**Density of states near the Fermi level and distance to the site's neighbours of point defects in crystals that contain ruthenium**

Below are density of states near the Fermi level and distance to the site's neighbours of 12 point defects in crystals that contain ruthenium. None of the values is measured. They were computed in VASP with PBEsol.

```
crystal,crystal structure,defect,DOS within 0.4 eV of the Fermi level (states/eV per atom),mean distance to neighbours (Å)
PtRhRu2,Pmm2,25% Au,1.40,2.73
PtRu,P4/mmm,"Mo-doped, −1.6% biaxial strain in the (001) plane, cell of 32 atoms",1.27,2.70
TaNbCo3Ru3,P-4m2,8.33% Ir,1.08,2.67
Rh3Ru7,P-6m2,16.7% Pt,0.99,2.73
Cu2Ru3Mo,P-6m2,8.33% Au,0.99,2.71
TiTaRu2,P4/mmm,"Zr-doped, cell of 32 atoms",0.96,2.70
RuRe,P3m1,20% Pt,0.80,2.75
AgPtRu2,P3m1,5.56% Au,0.74,2.73
Al3Cu4Ru3,Pm,12.5% Pd,0.60,2.66
LaRu2Si2,I4/mmm,"Ga-doped, cell of 25 atoms",0.51,2.48
Al3CoNiRu,P3m1,"Pb-doped, cell of 36 atoms",0.49,2.76
RuSi,CsCl type,6.25% Pd,0.27,2.57
```

For density of states near the Fermi level, PtRhRu2 with 25% Au leads with 1.40 states/eV per atom. RuSi with 6.25% Pd comes last with 0.27 states/eV per atom. Knowing the distance to the site's neighbours of a crystal here says little about its density of states near the Fermi level.

Split the table by whether the crystals contain platinum. The 3 that do average 1.14 states/eV per atom in density of states near the Fermi level. The rest average 0.74 states/eV per atom. Compare TaNbCo3Ru3 with 8.33% Ir and Al3Cu4Ru3 with 12.5% Pd. Their distances to the site's neighbours are 2.67 Å and 2.66 Å, nearly equal. Their densities of states near the Fermi level are 1.08 states/eV per atom and 0.60 states/eV per atom, clearly apart.